Listed in the table are the maximum atomic spin moment, volume per atom and formation energy of 13 crystals that contain manganese, computed with PBE using the VASP code. The mean atomic mass was not obtained from the calculations but simply worked out from each formula.

```json
[
  {"crystal": "MnW2B2 (Pbam)", "mean atomic mass (u)": 89, "max. spin moment of an atom (μB)": 1.94, "volume per atom (Å³)": 10.7, "formation energy (eV/atom)": -0.41},
  {"crystal": "MnFe4Co3 (Cmmm)", "mean atomic mass (u)": 57, "max. spin moment of an atom (μB)": 2.64, "volume per atom (Å³)": 11.5, "formation energy (eV/atom)": -0.01},
  {"crystal": "Sc2Mn12P7 (P-6)", "mean atomic mass (u)": 46, "max. spin moment of an atom (μB)": 2.41, "volume per atom (Å³)": 12.3, "formation energy (eV/atom)": -0.72},
  {"crystal": "HfMn6Si2Ge4 (P6/mmm)", "mean atomic mass (u)": 66, "max. spin moment of an atom (μB)": 2.00, "volume per atom (Å³)": 13.7, "formation energy (eV/atom)": -0.34},
  {"crystal": "Zr2MnNi3 (P6_3/mmc)", "mean atomic mass (u)": 69, "max. spin moment of an atom (μB)": 2.44, "volume per atom (Å³)": 14.4, "formation energy (eV/atom)": -0.35},
  {"crystal": "Mn3W2As4 (P6_3/mmc)", "mean atomic mass (u)": 92, "max. spin moment of an atom (μB)": 3.15, "volume per atom (Å³)": 17.0, "formation energy (eV/atom)": 0.07},
  {"crystal": "MnGa4 (Im-3m)", "mean atomic mass (u)": 67, "max. spin moment of an atom (μB)": 1.26, "volume per atom (Å³)": 17.7, "formation energy (eV/atom)": -0.18},
  {"crystal": "MnAuSi (half-Heusler)", "mean atomic mass (u)": 93, "max. spin moment of an atom (μB)": 3.86, "volume per atom (Å³)": 18.0, "formation energy (eV/atom)": 0.04},
  {"crystal": "La2Mn3Ag9 (C222)", "mean atomic mass (u)": 101, "max. spin moment of an atom (μB)": 4.08, "volume per atom (Å³)": 20.1, "formation energy (eV/atom)": -0.03},
  {"crystal": "La2MnAl6Au (P4mm)", "mean atomic mass (u)": 69, "max. spin moment of an atom (μB)": 3.30, "volume per atom (Å³)": 20.9, "formation energy (eV/atom)": -0.45},
  {"crystal": "LiMn2Se4 (spinel)", "mean atomic mass (u)": 62, "max. spin moment of an atom (μB)": 3.44, "volume per atom (Å³)": 21.1, "formation energy (eV/atom)": -0.62},
  {"crystal": "BaCa2MnAs3 (Pnma)", "mean atomic mass (u)": 71, "max. spin moment of an atom (μB)": 3.59, "volume per atom (Å³)": 27.9, "formation energy (eV/atom)": -0.89},
  {"crystal": "Sr2Mn2Pb (Pbam)", "mean atomic mass (u)": 98, "max. spin moment of an atom (μB)": 3.67, "volume per atom (Å³)": 28.7, "formation energy (eV/atom)": 0.24}
]
```

La2Mn3Ag9 stands out with the largest maximum atomic spin moment in the table (4.08 μB), while the smallest maximum atomic spin moment belongs to MnGa4 (1.26 μB). Crystals with a larger volume per atom tend to have a larger maximum atomic spin moment as well, although the trend is not strict. MnGa4 and MnFe4Co3 are an example that does not fit. Although the volume per atom of MnGa4 is larger (17.7 Å³, versus 11.5 Å³ for MnFe4Co3), its maximum atomic spin moment is smaller (1.26 μB, versus 2.64 μB). Comparing LiMn2Se4 with MnAuSi gives another counterexample. The volume per atom of LiMn2Se4, at 21.1 Å³, is larger than the 18.0 Å³ of MnAuSi, whereas its maximum atomic spin moment, at 3.44 μB, is smaller than the 3.86 μB found for MnAuSi. Although the volume per atom is almost equal for MnGa4 (17.7 Å³) and MnAuSi (18.0 Å³), their maximum atomic spin moment differs clearly, 1.26 μB against 3.86 μB.